The formation energy and maximum atomic spin moment reported here for 14 crystals of three elements are calculated values. I obtained them with PBE, as implemented in GPAW 26.7.0, and list them in the table.

\begin{tabular}{lrrr}
\hline
crystal & structure & formation energy (eV/atom) & max. spin moment of an atom (μB) \\
\hline
MnAl2Fe & P4/mmm & -0.26 & 2.1 \\
TlFe3S3 & P6\_3/m & -0.37 & 2.0 \\
MnMoGe2 & P2\_1 & -0.11 & 2.5 \\
ZnNi2Pt3 & C2/m & -0.23 & 0.7 \\
GaFe4S8 & F-43m & -0.42 & 1.6 \\
TiVO4 & P2 & -2.62 & 0.9 \\
KTiH3 & cubic perovskite & -0.06 & 1.2 \\
Co3Ag3Sn2 & R3m & 0.27 & 1.7 \\
LaCeCl6 & P-6 & -2.37 & 0.9 \\
CrBiO3 & R32 & -1.39 & 2.7 \\
V6AlIn & Pm-3 & 0.00 & 0.3 \\
Al2CoCu & P4mm & -0.22 & 0.7 \\
MgMnTe2 & P-4m2 & -0.49 & 4.0 \\
MnCrP & P4/nmm & -0.41 & 1.2 \\
\hline
\end{tabular}

Across this set, the formation energy does not follow the maximum atomic spin moment in any clear way. Of the crystals in the table, Co3Ag3Sn2 has the highest formation energy, 0.27 eV/atom, and TiVO4 has the lowest, -2.62 eV/atom.